# Crystals of space group I-4, computed volume per atom, onset of strong absorption and median optical transition energy

This table holds calculated volume per atom, onset of strong absorption and median optical transition energy for 6 crystals of space group I-4. The calculations used r2SCAN as implemented in VASP.

```
crystal     volume per atom (Å³)  onset of absorption above 10 per μm (eV)  median optical transition energy (eV)
SiGeO4                     15.31                                      6.59                                 12.539
GeCO4                      10.99                                      6.31                                 12.063
GeSnO4                     18.85                                      4.14                                  9.568
AlAg2BS4                   18.59                                      3.47                                  6.488
MgAg2GeSe4                 25.79                                      1.94                                  4.826
MgAg2SnSe4                 27.36                                      1.82                                  4.631
```

GeCO4 sits at the bottom in volume per atom with 10.99 Å³. MgAg2SnSe4 sits at the top with 27.36 Å³. Where the onset of strong absorption is higher, the volume per atom is usually smaller. One case against the trend: for SiGeO4 the onset of strong absorption is 6.59 eV and the volume per atom is 15.31 Å³, for GeCO4 the onset of strong absorption is 6.31 eV and the volume per atom is 10.99 Å³. The higher onset of strong absorption here comes with the larger volume per atom. The 3 crystals that contain oxygen have a mean volume per atom of 15.05 Å³, the others one of 23.91 Å³.